## Crystals of space group R-3m and their calculated maximum zone-centre phonon frequency without LO shift, Fermi velocity, elastic constant C13 and basal-plane product of resistivity and mean free path

The table below lists the maximum zone-centre phonon frequency without LO shift, Fermi velocity, elastic constant C13 and basal-plane product of resistivity and mean free path of 12 crystals of space group R-3m. All values were calculated with PBEsol in the unnamed code.

| crystal | max. phonon at Γ, no LO shift (cm⁻¹) | mean Fermi velocity (×10⁵ m/s) | C13 (GPa) | basal-plane product of resistivity and mean free path (×10⁻¹⁶ Ω m²) |
|---|---|---|---|---|
| VMoC2 | 713 | 5.16 | 233.8 | 6.0 |
| AuPt | 175 | 6.35 | 176.3 | 7.2 |
| ZrTaC2 | 696 | 7.27 | 172.7 | 10.8 |
| Hf2CO | 675 | 7.22 | 145.8 | 9.5 |
| TaSiC2 | 746 | 6.71 | 129.1 | 11.7 |
| TaSiGe2 | 270 | 6.00 | 127.3 | 12.5 |
| LuZrN2 | 566 | 8.40 | 127.3 | 11.1 |
| TiTaGe2 | 286 | 4.09 | 125.6 | 12.7 |
| Hf2AlC | 612 | 5.46 | 71.5 | 13.7 |
| Ti2GaC | 662 | 4.28 | 69.0 | 12.2 |
| Sc2AsS | 308 | 6.23 | 68.0 | 14.5 |
| SrSi2 | 402 | 4.44 | 23.1 | 43.5 |

No crystal here exceeds VMoC2 in elastic constant C13, which reaches 233.8 GPa, and none falls below SrSi2, which comes to 23.1 GPa. Crystals with a higher elastic constant C13 tend to have a smaller basal-plane product of resistivity and mean free path. The elastic constant C13 of TiTaGe2 is higher than that of Ti2GaC, 125.6 GPa compared with 69.0 GPa, and still its basal-plane product of resistivity and mean free path is larger: 12.7 ×10⁻¹⁶ Ω m² for TiTaGe2, 12.2 ×10⁻¹⁶ Ω m² for Ti2GaC.